### Calculated density, volume per atom and band gap of crystals of three elements

The table lists the density, volume per atom and band gap of 8 crystals of three elements, calculated with mBEEF in VASP.

| crystal | density (g/cm³) | volume per atom (Å³) | band gap (eV) |
|---|---|---|---|
| SrTiO3 (I4/mcm) | 5.1 | 12.0 | 2.35 |
| TiNi4Ge3 (Im-3m) | 8.4 | 12.3 | 0.00 |
| B2AsP (P-4m2) | 4.2 | 12.5 | 1.48 |
| InNi4Ge3 (Im-3m) | 9.0 | 13.1 | 0.00 |
| Sr2TiO4 (I4/mmm) | 4.9 | 13.8 | 2.48 |
| SrZrO3 (I4/mcm) | 5.4 | 14.0 | 4.24 |
| Ta2Al3Ir (P6_3/mmc) | 11.8 | 14.9 | 0.00 |
| InAsF6 (R-3) | 4.0 | 15.9 | 4.03 |

The band gap tends to fall as the density rises. SrZrO3 and B2AsP run against this tendency. SrZrO3 has the higher density, 5.4 g/cm³ against 4.2 g/cm³, but its band gap, 4.24 eV, is larger than the 1.48 eV of B2AsP. Averaged over the 3 crystals that contain oxygen, the band gap is 3.02 eV. Averaged over the others, it is 1.10 eV.